**Table of mean nearest-neighbour distance and surface energy for films with (010) faces**

The table lists mean nearest-neighbour distance and surface energy for 18 films with (010) faces. All values were calculated with MACE-MPA-0 in MACE.

```json
[
  {"crystal": "ZrTa3C4(010)", "crystal structure": "P2_1/m", "film": "8.0 Å", "mean nearest-neighbour distance (Å)": 2.164, "surface energy (J/m²)": 2.874},
  {"crystal": "ZrTiSi2(010)", "crystal structure": "Pmn2_1", "film": "20.1 Å", "mean nearest-neighbour distance (Å)": 2.515, "surface energy (J/m²)": 2.243},
  {"crystal": "Lu3InN4(010)", "crystal structure": "C2/m", "film": "6.7 Å", "mean nearest-neighbour distance (Å)": 2.191, "surface energy (J/m²)": 1.839},
  {"crystal": "TiTaAl6(010)", "crystal structure": "C2/m", "film": "3.8 Å", "mean nearest-neighbour distance (Å)": 2.671, "surface energy (J/m²)": 1.828},
  {"crystal": "Al3Ni(010)", "crystal structure": "Pnma", "film": "7.3 Å", "mean nearest-neighbour distance (Å)": 2.396, "surface energy (J/m²)": 1.452},
  {"crystal": "HfTiNbN3(010)", "crystal structure": "Imm2", "film": "4.4 Å", "mean nearest-neighbour distance (Å)": 2.173, "surface energy (J/m²)": 1.387},
  {"crystal": "TiIrO4(010)", "crystal structure": "P2_1/c", "film": "4.8 Å", "mean nearest-neighbour distance (Å)": 1.900, "surface energy (J/m²)": 1.099},
  {"crystal": "SiGeO4(010)", "crystal structure": "P2_1/c", "film": "10.9 Å", "mean nearest-neighbour distance (Å)": 1.782, "surface energy (J/m²)": 0.948},
  {"crystal": "MgZnCdO3(010)", "crystal structure": "Cm", "film": "6.6 Å", "mean nearest-neighbour distance (Å)": 1.970, "surface energy (J/m²)": 0.922},
  {"crystal": "AlGa(010)", "crystal structure": "Cm", "film": "4.5 Å", "mean nearest-neighbour distance (Å)": 2.850, "surface energy (J/m²)": 0.714},
  {"crystal": "Al2GaAs3(010)", "crystal structure": "Imm2", "film": "6.1 Å", "mean nearest-neighbour distance (Å)": 2.448, "surface energy (J/m²)": 0.667},
  {"crystal": "Ba2TaBiO6(010)", "crystal structure": "C2/m", "film": "12.2 Å", "mean nearest-neighbour distance (Å)": 2.154, "surface energy (J/m²)": 0.631},
  {"crystal": "ZrTiO4(010)", "crystal structure": "Pc", "film": "9.9 Å", "mean nearest-neighbour distance (Å)": 1.914, "surface energy (J/m²)": 0.605},
  {"crystal": "Al2Ga3Sb3As2(010)", "crystal structure": "Cm", "film": "4.2 Å", "mean nearest-neighbour distance (Å)": 2.512, "surface energy (J/m²)": 0.436},
  {"crystal": "NbVO5(010)", "crystal structure": "Cm", "film": "7.4 Å", "mean nearest-neighbour distance (Å)": 1.759, "surface energy (J/m²)": 0.419},
  {"crystal": "Au2S3(010)", "crystal structure": "Fdd2", "film": "10.8 Å", "mean nearest-neighbour distance (Å)": 2.368, "surface energy (J/m²)": 0.381},
  {"crystal": "NbTe2(010)", "crystal structure": "C2/m", "film": "3.6 Å", "mean nearest-neighbour distance (Å)": 2.703, "surface energy (J/m²)": 0.351},
  {"crystal": "Cs3ClO(010)", "crystal structure": "Pnma", "film": "4.5 Å", "mean nearest-neighbour distance (Å)": 2.792, "surface energy (J/m²)": 0.087}
]
```

The mean nearest-neighbour distance does not follow the surface energy in any clear way here. The surface energy is almost equal for Lu3InN4(010) (1.839 J/m²) and TiTaAl6(010) (1.828 J/m²). The mean nearest-neighbour distance, however, is 2.191 Å for the first and 2.671 Å for the second. For AlGa(010), the mean nearest-neighbour distance is 2.850 Å. No other crystal in the table reaches this value. At the other end, NbVO5(010) has the smallest mean nearest-neighbour distance, 1.759 Å.